## Crystals that contain tin compared by minimum direct gap and effective electron mass

For 8 crystals that contain tin, the minimum direct gap and effective electron mass were calculated with LAK, using VASP. The results are collected in the table that follows. The atomic positions and cell shapes come from a prior relaxation at the PBEsol level. The mean atomic mass is included for reference. It depends only on the formula and not on any calculation.

| crystal | structure | mean atomic mass (u) | minimum direct gap (eV) | electron mass (mₑ) |
|---|---|---|---|---|
| TiSnPb2O6 | P4mm | 68 | 2.60 | 0.9 |
| BaHfTiSnO6 | F-43m | 58 | 3.12 | 0.8 |
| CsRbSnF6 | P3m1 | 50 | 6.48 | 0.6 |
| Sr2ZrSnO6 | I4/m | 48 | 5.07 | 0.5 |
| K2SnPbO3 | C2 | 65 | 1.53 | 0.5 |
| HfSnO4 | Pmmm | 60 | 3.00 | 0.3 |
| SnPbO3 | cubic perovskite | 75 | 3.73 | 0.3 |
| ZnSnO3 | C2/m | 46 | 1.67 | 0.2 |

The spread in effective electron mass is bounded by ZnSnO3, at 0.2 mₑ, and TiSnPb2O6, at 0.9 mₑ. Within this set, effective electron mass and mean atomic mass vary without an evident link.